# On the Poisson's ratio and mean nearest-neighbour distance of crystals that contain nitrogen

For 18 crystals that contain nitrogen, Poisson's ratio and mean nearest-neighbour distance were calculated with PBE in the unnamed code and are tabulated below.

```
crystal     structure  Poisson's ratio  mean nearest-neighbour distance (Å)
Hf3CN2         I4/mmm           0.2125                                 2.27
Hf5GeN8            Pm           0.3339                                 2.01
AlGaIn2N4          Pm           0.2827                                 1.99
Al3GaIn2N6       P3m1           0.2766                                 1.95
Ga3In2N5         R-3m           0.2806                                 2.20
Sc3AlInN5         R3m           0.2490                                 2.22
Ga3In2N5           C2           0.2777                                 2.01
YSc5N6           C2/m           0.1952                                 2.26
TaNbN2         P4/mmm           0.3315                                 2.21
ScGa5N6          P3m1           0.2892                                 1.98
AlIn3N4            Pm           0.2968                                 2.04
Hf2GeN4         I-42d           0.2972                                 1.93
Ga2InAs2N        P3m1           0.3879                                 2.29
TiTaN2          P-3m1           0.2197                                 2.18
TaN         rock salt           0.3547                                 2.21
In2PN           P-4m2           0.3082                                 2.33
YSc2InN4          R3m           0.2465                                 2.31
Zr2N2O         I4/mmm           0.3792                                 2.05
```

Values of Poisson's ratio run from 0.1952 (YSc5N6) up to 0.3879 (Ga2InAs2N). Sorting by the mean nearest-neighbour distance gives no clear trend in the Poisson's ratio.